For 8 crystals of space group Amm2 that contain fluorine, the minimum optical phonon frequency, density, formation energy and maximum zone-centre phonon frequency without LO shift given below were calculated with PET-MAD-S 1.6 using UPET 0.3.1.

\begin{tabular}{lrrrr}
\hline
crystal & min. optical phonon at Γ (cm⁻¹) & density (g/cm³) & formation energy (eV/atom) & max. phonon at Γ, no LO shift (cm⁻¹) \\
\hline
NaLiB2F8 & -28.94 & 2.6 & -3.1779 & 1084 \\
VTlF8 & 37.90 & 5.1 & -2.5368 & 768 \\
MgZnH3F & 83.83 & 3.1 & -0.8309 & 1519 \\
MgCdH3F & 93.04 & 3.8 & -0.7978 & 1440 \\
Mg4H7F & 121.89 & 1.7 & -0.6860 & 1515 \\
MgCuH3F & 119.60 & 3.2 & -0.6705 & 1437 \\
MgHgH3F & -768.71 & 5.7 & -0.5784 & 1441 \\
PSe2F & -482.30 & 3.0 & -0.5412 & 825 \\
\hline
\end{tabular}

No consistent trend connects the formation energy with the minimum optical phonon frequency in this table. Of the entries, 5 contain hydrogen. Their formation energy averages −0.7127 eV/atom, against −2.0853 eV/atom for the others.

Imaginary phonon frequencies are listed as negative values in the table. Their presence shows that the structure is not stable in this form. These calculations do not show whether every crystal listed can actually be made. Some are known only on paper.